Calculated mean nearest-neighbour distance and Fermi velocity for crystals of space group P3m1

For 7 crystals of space group P3m1, the mean nearest-neighbour distance and Fermi velocity given below were obtained from PW91 calculations performed in VASP.

| crystal | mean nearest-neighbour distance (Å) | mean Fermi velocity (×10⁵ m/s) |
|---|---|---|
| TiTaSi | 2.697 | 3.4 |
| FeNiPt | 2.547 | 3.8 |
| VWN2 | 1.906 | 2.0 |
| Co2AgRh | 2.523 | 3.7 |
| AgRhRu2 | 2.640 | 3.5 |
| VSnPbC | 2.236 | 2.4 |
| TiSnPbC | 2.290 | 2.6 |

FeNiPt has the highest Fermi velocity in the table (3.8 ×10⁵ m/s), and VWN2 the lowest Fermi velocity (2.0 ×10⁵ m/s). A larger mean nearest-neighbour distance generally goes with a higher Fermi velocity in this set. The tendency does not hold for TiTaSi relative to FeNiPt: with 2.697 Å against 2.547 Å, TiTaSi has the larger mean nearest-neighbour distance, but its Fermi velocity of 3.4 ×10⁵ m/s is lower than that of FeNiPt, 3.8 ×10⁵ m/s.